Surface energy and mean nearest-neighbour distance across films with (11-20) faces

The table below covers 20 films with (11-20) faces and gives the surface energy and mean nearest-neighbour distance of each. PET-MAD-S 1.6 calculations in UPET 0.3.1 supply every value.

```json
[
  {"crystal": "ZnCdTe2(11-20)", "crystal structure": "R3m", "film": "4.4 Å", "surface energy (J/m²)": 0.246, "mean nearest-neighbour distance (Å)": 2.626},
  {"crystal": "CdHgSeS(11-20)", "crystal structure": "P3m1", "film": "6.4 Å", "surface energy (J/m²)": 0.286, "mean nearest-neighbour distance (Å)": 2.496},
  {"crystal": "MgZnHgS3(11-20)", "crystal structure": "P3m1", "film": "4.0 Å", "surface energy (J/m²)": 0.290, "mean nearest-neighbour distance (Å)": 2.281},
  {"crystal": "InBP2(11-20)", "crystal structure": "R3m", "film": "7.4 Å", "surface energy (J/m²)": 0.307, "mean nearest-neighbour distance (Å)": 2.085},
  {"crystal": "GaInSb2(11-20)", "crystal structure": "P3m1", "film": "4.4 Å", "surface energy (J/m²)": 0.385, "mean nearest-neighbour distance (Å)": 2.653},
  {"crystal": "B2PN(11-20)", "crystal structure": "R3m", "film": "8.7 Å", "surface energy (J/m²)": 0.511, "mean nearest-neighbour distance (Å)": 1.635},
  {"crystal": "PtSb(11-20)", "crystal structure": "NiAs type", "film": "4.2 Å", "surface energy (J/m²)": 0.513, "mean nearest-neighbour distance (Å)": 2.643},
  {"crystal": "AlInAs2(11-20)", "crystal structure": "P3m1", "film": "16.6 Å", "surface energy (J/m²)": 0.572, "mean nearest-neighbour distance (Å)": 2.490},
  {"crystal": "CaCd2As2(11-20)", "crystal structure": "P-3m1", "film": "4.5 Å", "surface energy (J/m²)": 0.689, "mean nearest-neighbour distance (Å)": 2.693},
  {"crystal": "Si2GeC(11-20)", "crystal structure": "P3m1", "film": "5.1 Å", "surface energy (J/m²)": 0.710, "mean nearest-neighbour distance (Å)": 1.980},
  {"crystal": "Mg2PCl(11-20)", "crystal structure": "P3m1", "film": "5.9 Å", "surface energy (J/m²)": 0.750, "mean nearest-neighbour distance (Å)": 2.463},
  {"crystal": "Ga3AsP2(11-20)", "crystal structure": "P3m1", "film": "7.7 Å", "surface energy (J/m²)": 0.781, "mean nearest-neighbour distance (Å)": 2.351},
  {"crystal": "GaBSbAs(11-20)", "crystal structure": "R3m", "film": "7.7 Å", "surface energy (J/m²)": 0.810, "mean nearest-neighbour distance (Å)": 2.188},
  {"crystal": "ZnPtSn2(11-20)", "crystal structure": "P-3m1", "film": "4.4 Å", "surface energy (J/m²)": 0.819, "mean nearest-neighbour distance (Å)": 2.601},
  {"crystal": "Al4AsP3(11-20)", "crystal structure": "R3m", "film": "7.9 Å", "surface energy (J/m²)": 0.936, "mean nearest-neighbour distance (Å)": 2.343},
  {"crystal": "CaAl2Ge2(11-20)", "crystal structure": "P-3m1", "film": "6.3 Å", "surface energy (J/m²)": 1.015, "mean nearest-neighbour distance (Å)": 2.607},
  {"crystal": "ScP(11-20)", "crystal structure": "P6_3/mmc", "film": "3.7 Å", "surface energy (J/m²)": 1.129, "mean nearest-neighbour distance (Å)": 2.545},
  {"crystal": "HfAlN2F(11-20)", "crystal structure": "P-6m2", "film": "6.6 Å", "surface energy (J/m²)": 1.272, "mean nearest-neighbour distance (Å)": 1.822},
  {"crystal": "MgZnO2(11-20)", "crystal structure": "P3m1", "film": "9.9 Å", "surface energy (J/m²)": 1.348, "mean nearest-neighbour distance (Å)": 1.924},
  {"crystal": "ZrHf(11-20)", "crystal structure": "WC type", "film": "11.1 Å", "surface energy (J/m²)": 1.970, "mean nearest-neighbour distance (Å)": 3.090}
]
```

We see no clear link between the mean nearest-neighbour distance and the surface energy across this table. For the 3 crystals that contain cadmium, the surface energy averages 0.407 J/m², compared with 0.830 J/m² for the rest. ZnCdTe2(11-20) shows the lowest surface energy (0.246 J/m²), while ZrHf(11-20) shows the highest (1.970 J/m²).